**Results: surface energy and density of states at the Fermi level of films that contain silicon**

Listed below are 7 films that contain silicon and their surface energy and density of states at the Fermi level, each computed in Quantum ESPRESSO with PBEsol.

```
crystal         crystal structure    film  surface energy (J/m²)  DOS at the Fermi level (states/eV per atom)
NiSi(010)                    Pmmn   4.9 Å                  1.962                                        0.487
BaSi(001)                    Cmcm  22.5 Å                  0.596                                        0.301
Ni2SiGe(010)               Pmc2_1   5.6 Å                  2.205                                        0.644
NiSi2(111)               fluorite  15.6 Å                  1.212                                        0.339
YAl2Si2(11-20)              P-3m1  10.4 Å                  1.205                                        0.290
TiSi(010)                    Pnma   3.6 Å                  2.216                                        0.667
PdSi(100)                    Pnma   8.3 Å                  1.810                                        0.332
```

A broad positive relation between density of states at the Fermi level and surface energy is observed: a higher density of states at the Fermi level mostly goes with a higher surface energy. A counterexample is BaSi(001), whose density of states at the Fermi level (0.301 states/eV per atom) is higher than that of YAl2Si2(11-20) (0.290 states/eV per atom) but whose surface energy (0.596 J/m²) is lower than the value for YAl2Si2(11-20) (1.205 J/m²). Of the crystals listed, TiSi(010) has the highest density of states at the Fermi level, 0.667 states/eV per atom, and YAl2Si2(11-20) has the lowest density of states at the Fermi level, 0.290 states/eV per atom.